Here we collect 7 crystals that contain vanadium and list their density and volume per atom. All values were calculated with PET-OMat-S, using UPET 0.3.1.

```
crystal       structure  density (g/cm³)  volume per atom (Å³)
ScVAl2Sb2          F222            5.572                 19.54
V2In             I4/mmm            7.380                 16.25
VMo2             I4/mmm            9.002                 14.93
ZrTiV2Co4Si4         Pm            6.264                 13.01
V6PN2             P-31c            5.684                 11.84
Nb2VN3            P-6m2            7.474                 10.32
Li4VSbO6             C2            4.236                  9.68
```

In this table there is no clear relation between density and volume per atom. We compute density as mean atomic mass divided by volume per atom. Taking u for the mass and Å³ for the volume, a factor of 1.6605 brings the result to g/cm³.